Distance to the site's neighbours and maximum gap near the Fermi level in point defects in crystals that contain silicon

The table lists the distance to the site's neighbours and maximum gap near the Fermi level of 12 point defects in crystals that contain silicon, calculated with PBEsol in GPAW 26.7.0.

| crystal | crystal structure | defect | mean distance to neighbours (Å) | max. gap near the Fermi level (eV) |
|---|---|---|---|---|
| Si5SnC6 | Cm | Al-doped, cell of 24 atoms | 1.9962 | 1.85 |
| TiSiC2 | P6_3mc | Nb-doped, cell of 32 atoms | 2.0276 | 1.09 |
| SiGeSnN4 | I2_12_12_1 | Ce-doped, cell of 28 atoms | 2.2137 | 1.29 |
| SiC | wurtzite | S-doped, cell of 36 atoms | 2.2253 | 1.84 |
| SiO2 | C222_1 | 12.5% As | 2.3419 | 2.23 |
| SiGe | C2/m | P-doped, cell of 32 atoms | 2.3634 | 0.44 |
| Si | diamond | 6.25% Al | 2.4118 | 0.23 |
| SiGe4 | C2/m | 16.7% Ga | 2.4337 | 0.21 |
| SiSn3S8 | – | Sb-doped, sheet, cell of 24 atoms | 2.6130 | 0.67 |
| Si5Ge3 | P-43m | 5% Sb | 2.6151 | 0.42 |
| SiGe2 | C2/m | Sb-doped, +0.5% biaxial strain in the (001) plane, cell of 36 atoms | 2.6246 | 0.40 |
| Si9Ge5 | R3m | Bi-doped, cell of 42 atoms | 2.6856 | 0.29 |

With 2.23 eV, SiO2 with 12.5% As shows the largest maximum gap near the Fermi level of the crystals listed, whereas SiGe4 with 16.7% Ga shows the smallest maximum gap near the Fermi level, 0.21 eV. The data show a tendency for the distance to the site's neighbours to be smaller in crystals whose maximum gap near the Fermi level is larger. SiO2 with 12.5% As and Nb-doped TiSiC2 depart from this tendency. SiO2 with 12.5% As has the larger maximum gap near the Fermi level (2.23 eV against 1.09 eV), yet its distance to the site's neighbours (2.3419 Å) is larger than that of Nb-doped TiSiC2 (2.0276 Å).